The table lists the maximum atomic spin moment and maximum gap near the Fermi level of 6 bismuth-doped crystals. All values were calculated with TASK in VASP. All structures had first been relaxed with r2SCAN.

| crystal | crystal structure | defect | max. spin moment of an atom (μB) | max. gap near the Fermi level (eV) |
|---|---|---|---|---|
| CdSiP2 | I-42d | Bi-doped, cell of 40 atoms | 0.262 | 0.76 |
| ZnAg2SiTe4 | I-4 | Bi-doped, cell of 40 atoms | 0.121 | 1.29 |
| ZnTe | wurtzite | Bi-doped, cell of 36 atoms | 0.360 | 1.57 |
| BeS | zinc blende | Bi-doped, cell of 54 atoms | 0.346 | 2.30 |
| Sr2SnO4 | Cmce | Bi-doped, cell of 28 atoms | 0.192 | 2.89 |
| Mg2SiO4 | P-3m1 | Bi-doped, cell of 42 atoms | 0.286 | 3.83 |

The maximum gap near the Fermi level is largest for Bi-doped Mg2SiO4, with 3.83 eV. It is smallest for Bi-doped CdSiP2, with 0.76 eV. The data give no clear trend between the maximum gap near the Fermi level and the maximum atomic spin moment.